# Change in volume per atom, substitution energy and distance to the site's neighbours of point defects in crystals that contain zirconium

The table lists the change in volume per atom, substitution energy and distance to the site's neighbours of 13 point defects in crystals that contain zirconium, calculated with r2SCAN in the unnamed plane-wave code.

| crystal | crystal structure | defect | change in volume (%) | substitution energy (eV) | mean distance to neighbours (Å) |
|---|---|---|---|---|---|
| ZrV2 | cubic Laves | Mn-doped, cell of 24 atoms | -0.473 | -0.90 | 2.417 |
| Zr5HfN6 | P-1 | Sc-doped, cell of 24 atoms | -0.489 | -0.74 | 2.280 |
| ZrHfSn | P-62m | Ti-doped, cell of 27 atoms | -0.794 | -0.03 | 2.780 |
| Zr3CN | R-3 | Hf-doped, cell of 30 atoms | -0.276 | 0.02 | 2.280 |
| Zr3AlIn2 | P4/mmm | Zn-doped, cell of 24 atoms | -0.303 | 0.48 | 3.005 |
| ZrHfSbAs | P6_3mc | Ti-doped, cell of 32 atoms | -0.815 | 0.72 | 2.756 |
| ZrHfC | Pmn2_1 | Mo-doped, cell of 24 atoms | -1.833 | 0.82 | 2.171 |
| ZrTa4C5 | C2/m | Mo-doped, cell of 30 atoms | -0.281 | 1.56 | 2.272 |
| Zr5TaGe4 | P4/m | In-doped, cell of 30 atoms | 1.424 | 1.86 | 2.867 |
| ZrTi2N3 | I4/mmm | Mn-doped, cell of 30 atoms | 0.509 | 2.49 | 2.240 |
| ScZrAgSe4 | Imma | Al-doped, cell of 28 atoms | -1.247 | 2.86 | 2.589 |
| BaSrZr2O6 | I-42m | Nb-doped, cell of 40 atoms | -0.698 | 2.94 | 2.040 |
| ZrHfTi2N4 | C2/m | Bi-doped, cell of 32 atoms | 4.649 | 8.40 | 2.355 |

Among these crystals, the change in volume per atom is largest for Bi-doped ZrHfTi2N4 and smallest for Mo-doped ZrHfC, at 4.649 % and -1.833 % respectively. In this table, the change in volume per atom and the substitution energy show no clear relation to each other. On average, the change in volume per atom is 1.098 % for the 4 crystals that contain nitrogen and -0.558 % for the rest. All defects considered are neutral. Their energies refer to atoms exchanged with the pure elements.